## Calculated minimum direct gap and shear modulus of crystals of space group P-3m1 that contain sulfur

We calculate the minimum direct gap and shear modulus of 10 crystals of space group P-3m1 that contain sulfur with PBE+D3(BJ), using VASP, and collect the results in the table below.

<table>
<tr><th>crystal</th><th>minimum direct gap (eV)</th><th>shear modulus (GPa)</th></tr>
<tr><td>In2SeS</td><td>0.566</td><td>15.1</td></tr>
<tr><td>Sb2S3</td><td>0.356</td><td>18.9</td></tr>
<tr><td>In2S3</td><td>1.104</td><td>20.2</td></tr>
<tr><td>Ga2SeS</td><td>1.203</td><td>20.4</td></tr>
<tr><td>HfSnS4</td><td>1.613</td><td>25.5</td></tr>
<tr><td>Al2S3</td><td>1.811</td><td>26.3</td></tr>
<tr><td>PtSn2S6</td><td>1.503</td><td>26.9</td></tr>
<tr><td>Hf3Se2S4</td><td>1.327</td><td>27.6</td></tr>
<tr><td>ZrHfS4</td><td>1.430</td><td>28.6</td></tr>
<tr><td>Sc2Zn2S5</td><td>1.714</td><td>31.3</td></tr>
</table>

Sort the table by shear modulus, and the minimum direct gap mostly increases along with it. The tendency breaks for Hf3Se2S4 and HfSnS4. With 27.6 GPa against 25.5 GPa, the shear modulus of Hf3Se2S4 is higher, yet its minimum direct gap (1.327 eV) is smaller than that of HfSnS4 (1.613 eV). ZrHfS4 and Al2S3 also break the trend: ZrHfS4 has the higher shear modulus (28.6 GPa against 26.3 GPa), yet its minimum direct gap is smaller (1.430 eV against 1.811 eV). Of all entries, Al2S3 shows the largest minimum direct gap (1.811 eV) and Sb2S3 the smallest (0.356 eV).